This table holds calculated band gap, energy above the bulk and mean nearest-neighbour distance for 11 sheets that contain selenium. The method was PBE+D3, run in CP2K.

| crystal | form | band gap (eV) | energy above the bulk (J/m²) | mean nearest-neighbour distance (Å) |
|---|---|---|---|---|
| Bi3Se4 | single layer | 0.00 | 0.38 | 2.93 |
| Bi2Se2S | single layer | 0.93 | 0.37 | 2.90 |
| BiSbTe2Se | 2 layers | 0.48 | 0.36 | 3.02 |
| InBiSe3 | single layer | 0.66 | 0.35 | 2.79 |
| SnSe2 | 2 layers | 0.66 | 0.33 | 2.76 |
| SnSeS | 4 layers | 0.68 | 0.33 | 2.67 |
| GaInTeSe | single layer | 0.48 | 0.30 | 2.65 |
| GaSe | 4 layers | 0.94 | 0.30 | 2.47 |
| InSe | single layer | 1.50 | 0.29 | 2.68 |
| In2SeS | single layer | 1.58 | 0.29 | 2.61 |
| GaInSeS | single layer | 1.25 | 0.29 | 2.52 |

In2SeS has the largest band gap in the table, at 1.58 eV. Bi3Se4 has the smallest, at 0.00 eV. In most pairs of crystals, the one with the larger band gap has the lower energy above the bulk. Bi2Se2S is an exception. Its band gap is larger than that of GaInTeSe, 0.93 eV against 0.48 eV. Yet its energy above the bulk is higher, 0.37 J/m² against 0.30 J/m². 4 crystals in the table contain bismuth. Their mean band gap is 0.52 eV. The others average 1.01 eV.